Crystals of three elements: volume per atom and transverse speed of sound

For 13 crystals of three elements, the volume per atom and transverse speed of sound were computed at the PET-OMat-S level in UPET and are listed here.

```
crystal            volume per atom (Å³)  transverse speed of sound (km/s)
CrNiB8 (C2/m)                     7.547                              5.97
Co4RuSi10 (C2/m)                 13.204                              3.43
Co2NiIr (P4/mmm)                 11.874                              2.95
TiTaSi2 (Pmmm)                   15.300                              2.99
FeCo2Pd (Pmmm)                   12.334                              2.34
ScHf2V (Pmm2)                    20.627                              1.52
Fe2Ni5Pd (I4/mmm)                11.690                              3.13
TaVN (P3m1)                      12.175                              2.91
Pt4BiSb7 (R3)                    23.780                              2.12
In2Se2S (Imm2)                   30.201                              1.63
Hg5SeS4 (I-4m2)                  27.726                              1.51
Ti3WSi8 (Amm2)                   14.312                              3.94
CuAgPd2 (C2/m)                   15.058                              2.09
```

- At the top of the range for transverse speed of sound was CrNiB8 with 5.97 km/s. At the bottom was Hg5SeS4 with 1.51 km/s.
- The transverse speed of sound and the volume per atom mostly moved in opposite directions: where the transverse speed of sound was higher, the volume per atom was usually smaller.
- The trend did not hold for Ti3WSi8 and Co2NiIr: Ti3WSi8 had the higher transverse speed of sound (3.94 km/s, against 2.95 km/s for Co2NiIr), but its volume per atom, 14.312 Å³, was larger than that of Co2NiIr, 11.874 Å³.
- We split the table into the 3 crystals that contain nickel and the rest. Their mean transverse speeds of sound were 4.02 km/s and 2.45 km/s.